## Debye temperature, elastic constant C44 and mean nearest-neighbour distance of crystals that contain silver

Using VASP with PBEsol, we computed the Debye temperature, elastic constant C44 and mean nearest-neighbour distance of 10 crystals that contain silver. The results are listed in the table.

| crystal | structure | elastic Debye temperature (K) | C44 (GPa) | mean nearest-neighbour distance (Å) |
|---|---|---|---|---|
| ZnAg3 | Cu3Au type | 243.9 | 53 | 2.8278 |
| AgAuSn2 | P-3m1 | 175.4 | 30 | 2.8005 |
| Ag2PbS2 | P-3m1 | 204.0 | 25 | 2.6721 |
| AlAgTe2 | I-42d | 194.2 | 24 | 2.6621 |
| Ag2S | antifluorite | 147.7 | 15 | 2.6359 |
| Ag3SCl | R3 | 182.6 | 14 | 2.5127 |
| Cs2AgAsBr6 | Fm-3m | 166.6 | 10 | 2.8931 |
| YAgS2 | P3m1 | 235.8 | 9 | 2.5286 |
| AlAgO2 | I-42d | 245.4 | 8 | 1.9155 |
| CuAgCl2 | P4/mmm | 155.8 | 6 | 2.6294 |

AlAgO2 came out with the highest Debye temperature, 245.4 K, and Ag2S with the lowest Debye temperature, 147.7 K. I looked for a link between mean nearest-neighbour distance and Debye temperature but found none that was clear in these data.